For 6 crystals of two elements I ran PBEsol calculations in VASP 6.6.1. The table gives the resulting maximum zone-centre phonon frequency without LO shift, refractive index and band gap. With PBEsol, calculated band gaps usually come out smaller than measured.

| crystal | max. phonon at Γ, no LO shift (cm⁻¹) | long-wavelength refractive index | band gap (eV) |
|---|---|---|---|
| La2O3 (P6/mmm) | 567.2 | 1.9 | 1.38 |
| BaO (P4_2/mnm) | 385.8 | 1.9 | 1.54 |
| BAs (zinc blende) | 691.4 | 3.1 | 1.08 |
| SiO2 (P6_322) | 1246.8 | 1.5 | 5.51 |
| AuCl (I4_1/amd) | 334.1 | 2.4 | 1.44 |
| ZnSe (P4_2/mnm) | 234.3 | 2.6 | 1.37 |

The refractive index ranges from 1.5 for SiO2 to 3.1 for BAs. The band gap and the refractive index tend to move in opposite directions here. One exception: AuCl has a larger band gap than La2O3, 1.44 eV against 1.38 eV, but its refractive index is higher, 2.4 against 1.9. Crystals that contain oxygen (3 of them) show a mean refractive index of 1.8. The others show 2.7. La2O3 and ZnSe have nearly the same band gap, 1.38 eV and 1.37 eV, but clearly different refractive indices: 1.9 and 2.6.